Listed below are the mean nearest-neighbour distance, work function and surface energy of 15 films with (010) faces that contain copper, each computed at the PBEsol level with GPAW.

```
crystal        crystal structure    film  mean nearest-neighbour distance (Å)  work function (eV)  surface energy (J/m²)
MgAl2Cu(010)                Cmcm   4.6 Å                               2.5213                 3.8                  1.161
Ca2Cu(010)                  Pnma   8.3 Å                               2.7466                 3.0                  0.711
CuIrGe2(010)                Pnnm   9.8 Å                               2.4518                 4.6                  1.364
AlCuAg2(010)                  Cm   4.4 Å                               2.6107                 4.4                  1.451
NiCu5(010)                  C2/m   3.8 Å                               2.4324                 4.7                  1.954
AlCu(010)                 P2_1/m   5.4 Å                               2.4220                 4.2                  1.512
Al5Cu3Ir(010)               Imm2   6.5 Å                               2.5219                 4.6                  1.223
Al4Cu(010)                  Immm   7.7 Å                               2.6564                 4.5                  1.163
CuAuSn2(010)                Pnnm   7.3 Å                               2.6448                 4.3                  0.798
Cu3AgPt2(010)               Amm2   5.5 Å                               2.5970                 5.0                  1.819
CoCuSi2(010)              Pmc2_1  17.0 Å                               2.2898                 4.1                  1.883
CuPdSn2(010)                Pnnm   3.5 Å                               2.5799                 4.3                  0.947
CuSe2(010)                  Pnnm   9.2 Å                               2.4116                 5.1                  0.255
Al3Cu(010)                  C2/m   8.3 Å                               2.5948                 4.1                  1.114
CdCuGe(010)                 Ima2   6.3 Å                               2.5633                 4.3                  0.884
```

Among these crystals, the work function reached its maximum of 5.1 eV for CuSe2(010) and its minimum of 3.0 eV for Ca2Cu(010). The surface energy and the work function did not show any consistent trend with respect to each other in this set.